**A table of density and volume per atom for crystals with the hcp structure**

In this example we look at 7 crystals with the hcp structure. For each of them the table gives the density and volume per atom, all calculated with PBEsol+D3 using Quantum ESPRESSO.

| crystal | density (g/cm³) | volume per atom (Å³) |
|---|---|---|
| V | 6.5 | 12.99 |
| In | 7.6 | 24.96 |
| Co | 9.6 | 10.24 |
| Ag | 11.0 | 16.26 |
| Ge | 6.7 | 17.99 |
| Ir | 22.9 | 13.91 |
| Rh | 12.8 | 13.38 |

If we sort the table by density, Ir comes out on top with 22.9 g/cm³, and V sits at the bottom with 6.5 g/cm³. For these crystals, the density varies without any clear link to the volume per atom. To find the density, we divide the mean atomic mass by the volume per atom. With the mass in u and the volume in Å³, this ratio is multiplied by 1.6605 to turn it into g/cm³.